In this round I calculated band gap, density and mean nearest-neighbour distance for 11 crystals that contain scandium using the unnamed code with PBE, and I list the values here. The mean atomic mass in the table is not a calculated result. It follows directly from the formula of each crystal.

```
crystal               structure  band gap (eV)  density (g/cm³)  mean atomic mass (u)  mean nearest-neighbour distance (Å)
YSc5In2N8                   R3m           0.67            5.545                  41.0                               2.2887
ScF3                  ReO3 type           6.14            2.524                  25.5                               2.0315
NaSc3HgSb3As                R3m           0.25            4.589                  88.7                               2.7824
YScO3          cubic perovskite           2.39            4.681                  36.4                               2.1715
Sc2ZnO4                  spinel           3.01            4.273                  31.3                               2.0683
Sc3Al2N5                   C2/m           0.68            4.136                  25.9                               2.0897
Sc4C3N                    Pm-3m           0.00            3.822                  28.7                               2.3197
ScIn3N4                   Pm-3m           0.00            7.287                  55.7                               2.3324
Sc8Al2GaInN12               P-1           0.81            4.828                  31.9                               2.1850
Y2ScIn3N6                    Pm           0.83            5.777                  54.3                               2.1868
Sc2Nb2AgAu                   Cm           0.00            8.326                  96.8                               2.9651
```

I split the table: the mean band gap is 0.50 eV for the 6 crystals that contain nitrogen and 2.36 eV for the remaining ones. On the whole, a smaller mean nearest-neighbour distance is mostly found in the crystals whose band gap is larger. I note an exception in NaSc3HgSb3As compared with Sc4C3N: its band gap is larger (0.25 eV versus 0.00 eV), while its mean nearest-neighbour distance is larger (2.7824 Å versus 2.3197 Å). Measured band gaps are usually larger than those calculated with PBE.